Gap between filled and empty levels and maximum atomic spin moment of point defects in crystals that contain magnesium: calculated values

Calculations with revPBE in SIESTA provided the gap between filled and empty levels and maximum atomic spin moment of the 8 point defects in crystals that contain magnesium collected in the following table. The atomic positions and cell shapes were taken from earlier relaxations carried out with PBEsol.

| crystal | crystal structure | defect | gap between filled and empty levels (eV) | max. spin moment of an atom (μB) |
|---|---|---|---|---|
| MgNb2O6 | P-42_1m | Ir-doped, cell of 36 atoms | 0.04 | 0.973 |
| MgF2 | Pa-3 | O-doped, cell of 24 atoms | 1.69 | 0.836 |
| KMgF3 | cubic perovskite | Sb-doped, cell of 35 atoms | 0.69 | 0.604 |
| MgZnO2 | Pmmm | Au-doped, cell of 48 atoms | 0.45 | 0.449 |
| BaLi2MgP2O8 | P-3 | Si-doped, cell of 42 atoms | 0.00 | 0.413 |
| MgZn7O8 | Amm2 | Ag-doped, cell of 32 atoms | 0.00 | 0.286 |
| Mg2SiGeO6 | R3 | Mg-on-Ge antisite, cell of 40 atoms | 0.00 | 0.178 |
| Li6MgF8 | Fm-3m | Li vacancy, cell of 29 atoms | 0.00 | 0.127 |

Crystals with a larger gap between filled and empty levels generally have a larger maximum atomic spin moment as well, although the relation is not strict. A counterexample is provided by Sb-doped KMgF3 and Ir-doped MgNb2O6. With a gap between filled and empty levels of 0.69 eV, Sb-doped KMgF3 exceeds the 0.04 eV of Ir-doped MgNb2O6 in this respect, yet its maximum atomic spin moment is smaller: 0.604 μB, as opposed to 0.973 μB for Ir-doped MgNb2O6. A comparison of averages gives a mean gap between filled and empty levels of 0.10 eV for the 5 crystals that contain oxygen, against 0.79 eV for all other entries.